Below are the formation energy, mean nearest-neighbour distance, minimum direct gap and density of 9 crystals of space group R-3. We calculated them with PBEsol, using VASP.

```json
[
  {"crystal": "La2MgTiO6", "formation energy (eV/atom)": -3.3878, "mean nearest-neighbour distance (Å)": 2.0450, "minimum direct gap (eV)": 3.3, "density (g/cm³)": 6.195},
  {"crystal": "MgHfO3", "formation energy (eV/atom)": -3.2860, "mean nearest-neighbour distance (Å)": 2.0280, "minimum direct gap (eV)": 5.0, "density (g/cm³)": 7.343},
  {"crystal": "LiNbF6", "formation energy (eV/atom)": -3.1717, "mean nearest-neighbour distance (Å)": 1.9167, "minimum direct gap (eV)": 5.4, "density (g/cm³)": 2.975},
  {"crystal": "Sc3InO6", "formation energy (eV/atom)": -3.1213, "mean nearest-neighbour distance (Å)": 2.0664, "minimum direct gap (eV)": 3.9, "density (g/cm³)": 4.827},
  {"crystal": "Sc2SnPbO6", "formation energy (eV/atom)": -2.4624, "mean nearest-neighbour distance (Å)": 2.0906, "minimum direct gap (eV)": 3.3, "density (g/cm³)": 6.032},
  {"crystal": "MgSnB2O6", "formation energy (eV/atom)": -2.4002, "mean nearest-neighbour distance (Å)": 1.5243, "minimum direct gap (eV)": 3.9, "density (g/cm³)": 4.499},
  {"crystal": "CaMnO3", "formation energy (eV/atom)": -2.3638, "mean nearest-neighbour distance (Å)": 1.9683, "minimum direct gap (eV)": 1.6, "density (g/cm³)": 4.190},
  {"crystal": "SiSn3O8", "formation energy (eV/atom)": -1.8750, "mean nearest-neighbour distance (Å)": 1.9054, "minimum direct gap (eV)": 1.4, "density (g/cm³)": 7.003},
  {"crystal": "ScCu3S3", "formation energy (eV/atom)": -0.8543, "mean nearest-neighbour distance (Å)": 2.3145, "minimum direct gap (eV)": 1.1, "density (g/cm³)": 5.010}
]
```

On the whole, a crystal with a higher formation energy has a smaller minimum direct gap. This is a tendency, not a law. LiNbF6 is an exception. Its formation energy is higher than that of La2MgTiO6 (-3.1717 eV/atom against -3.3878 eV/atom). Yet its minimum direct gap is larger: 5.4 eV against 3.3 eV. With -2.4002 eV/atom and -2.3638 eV/atom, MgSnB2O6 and CaMnO3 are nearly level in formation energy. In minimum direct gap they differ clearly: 3.9 eV against 1.6 eV.